# Crystals that contain magnesium: band gaps

This table covers 7 crystals that contain magnesium. Listed are band gaps, calculated at the WC level with GPAW 26.7.0. Structural relaxation was done separately, with PBEsol, before these runs. The mean atomic mass column is derived from the formula and was not calculated. The calculations do not establish that all listed crystals can be made. Some exist only on paper.

| crystal | structure | band gap (eV) | mean atomic mass (u) |
|---|---|---|---|
| Mg2ZrTiO6 | P4/mmm | 1.181 | 28.4 |
| MgCdHgTe3 | P3m1 | 0.342 | 120.0 |
| MgSc4ZnS8 | F-43m | 0.882 | 37.6 |
| MgPbTeSe | P3m1 | 0.910 | 109.5 |
| NaMgF3 | cubic perovskite | 6.112 | 20.9 |
| MgTa2O6 | C2/m | 4.410 | 53.6 |
| CaMg2Sb2 | P-3m1 | 0.721 | 66.4 |

Of all entries, NaMgF3 shows the largest band gap and MgCdHgTe3 the smallest: 6.112 eV against 0.342 eV. The table shows a tendency for mean atomic mass to be lower where band gap is larger. MgPbTeSe and MgSc4ZnS8 do not fit this pattern. Band gap is larger for MgPbTeSe (0.910 eV against 0.882 eV), while its mean atomic mass is higher (109.5 u against 37.6 u).